### Table of volume per atom and elastic constant C44 for crystals of two elements

For 13 crystals of two elements we calculated the volume per atom and elastic constant C44 with PET-OMAD-S, using UPET, and the results are collected in the following table. The mean atomic mass simply follows from each formula and does not come from the calculations.

| crystal | volume per atom (Å³) | mean atomic mass (u) | C44 (GPa) |
|---|---|---|---|
| SrMg2 (P6_3/mmc) | 30.4 | 45.4 | 12 |
| SrP (P-62m) | 27.5 | 59.3 | 34 |
| Zr5Hf (P6/mmm) | 22.1 | 105.8 | 23 |
| Pt3Sn7 (Im-3m) | 22.0 | 141.6 | 8 |
| In2S3 (R-3c) | 22.0 | 65.2 | 20 |
| Si3Ge5 (P-43m) | 21.6 | 55.9 | 56 |
| Si3As4 (P-43m) | 21.1 | 54.8 | 52 |
| CdAg (CsCl type) | 18.1 | 110.1 | 53 |
| CaIr2 (cubic Laves) | 17.5 | 141.5 | 74 |
| Ti3Sb (Pm-3n) | 17.1 | 66.3 | 25 |
| ScGa3 (Cu3Au type) | 16.5 | 63.5 | 37 |
| ScZn2 (I4/mmm) | 16.5 | 58.6 | 61 |
| TiW4 (R-3m) | 15.6 | 156.6 | 93 |

The elastic constant C44 spans from 8 GPa for Pt3Sn7 to 93 GPa for TiW4. The elastic constant C44 and the volume per atom mostly move in opposite directions here. Si3Ge5 and Ti3Sb go against this. Although Si3Ge5 has the higher elastic constant C44 of the two, 56 GPa against 25 GPa, its volume per atom is larger, 21.6 Å³ against 17.1 Å³.